The following table contains 10 crystals of space group P4mm. For each, the elastic constant C33 and longitudinal speed of sound were computed with PBEsol in GPAW.

```
crystal	C33 (GPa)	longitudinal speed of sound (km/s)
Rb2Ca2SbAs	32.81	3.228
K2Ca2SbAs	35.11	3.557
PbTiO3	51.28	4.213
TiSnO3	56.62	4.805
Na2Mg2SbP	62.44	4.567
MnAl2Mo3	278.84	6.604
Y2ScInN4	297.30	7.148
NbAlCoRu	367.64	6.154
MoTeO6	374.96	8.178
TiAlIrRu	423.00	5.822
```

Crystals with a higher longitudinal speed of sound tend to have a higher elastic constant C33 as well, although the relation is not strict. The tendency does not hold for Y2ScInN4 and TiAlIrRu: with 7.148 km/s the longitudinal speed of sound of Y2ScInN4 is higher than the 5.822 km/s of TiAlIrRu, while the elastic constant C33 of Y2ScInN4, 297.30 GPa, is lower than that of TiAlIrRu, 423.00 GPa.

Dividing the table into the 3 crystals that contain antimony and the remainder gives mean longitudinal speeds of sound of 3.784 km/s and 6.132 km/s, respectively. The longitudinal speed of sound ranges from 3.228 km/s for Rb2Ca2SbAs to 8.178 km/s for MoTeO6.

These results do not demonstrate that all of the crystals can be made, and some exist only as hypothetical structures.